**Volume per atom, density and minimum direct gap of crystals that contain phosphorus**

The table below lists the volume per atom, density and minimum direct gap of 10 crystals that contain phosphorus, as calculated with TPSS in VASP 6.6.1.

```
crystal       structure  volume per atom (Å³)  density (g/cm³)  minimum direct gap (eV)
AlIn5As4P2           Cm                27.081            4.919                     0.22
GaInAsP            Pmm2                24.684            4.885                     0.28
InP            P4_2/mnm                27.801            4.354                     0.75
GaP         zinc blende                20.595            4.059                     1.87
Al3Sb2P            P3m1                26.629            3.694                     0.50
Al5BiP4             I-4                22.529            3.448                     1.51
Al2GaAsP2          P3m1                21.497            3.354                     1.75
Al3As2P            Imm2                22.346            3.242                     1.65
Al2InP3           I-4m2                22.370            3.238                     1.88
B2PN                R3m                 8.862            3.120                     1.40
```

A tendency can be seen in the table: a higher density mostly comes with a larger volume per atom. Compare GaP with Al2InP3. The density is higher for GaP (4.059 g/cm³, against 3.238 g/cm³), while the volume per atom of GaP is smaller (20.595 Å³, against 22.370 Å³). Density is obtained by dividing the mean atomic mass by the volume per atom. For a mass in u and a volume in Å³, the quotient is multiplied by 1.6605 to give g/cm³. Separating the 4 crystals that contain indium from the others gives mean volumes per atom of 25.484 Å³ and 20.410 Å³, respectively.